We calculate the lattice parameter a and density of states near the Fermi level of 6 crystals with the rutile structure with revPBE, using SIESTA, and collect the results in the table below.

```
crystal	a (Å)	DOS within 0.2 eV of the Fermi level (states/eV per atom)
IrSe2	5.77	1.2
Hf2N	5.38	0.4
WO2	5.01	0.3
Ti2N	4.98	0.5
NbO2	4.98	0.5
IrO2	4.54	0.5
```

Sorting by lattice parameter a does not bring the density of states near the Fermi level values into any clear order.